**Calculated values of minimum direct gaps: crystals that contain silicon**

The table lists the minimum direct gaps of 7 crystals that contain silicon, calculated with revTPSS in VASP 6.6.1. These calculations start from structures that had already been relaxed with PBE. The mean atomic mass column is derived from the formula, not from the calculations.

| crystal | structure | mean atomic mass (u) | minimum direct gap (eV) |
|---|---|---|---|
| SiGeO4 | C222_1 | 27.5 | 4.3 |
| LaTaSi2O8 | I-4m2 | 42.0 | 3.2 |
| SiC | R3m | 20.0 | 2.8 |
| SiGe | Cm | 50.4 | 0.8 |
| Si7Sn | Pmm2 | 39.4 | 0.4 |
| SiSn | wurtzite | 73.4 | 0.2 |
| Si5Ge8Sn3 | Cm | 67.3 | 0.1 |

- The minimum direct gap ranges from 0.1 eV for Si5Ge8Sn3 to 4.3 eV for SiGeO4.
- Where the mean atomic mass is higher, the minimum direct gap is usually smaller, although the relation is not strict.
- SiGeO4 does not follow this pattern: its mean atomic mass is higher than that of SiC (27.5 u against 20.0 u), yet its minimum direct gap is larger (4.3 eV against 2.8 eV).
- Among the 3 crystals that contain tin, the minimum direct gap averages 0.2 eV. Among the remaining crystals it averages 2.8 eV.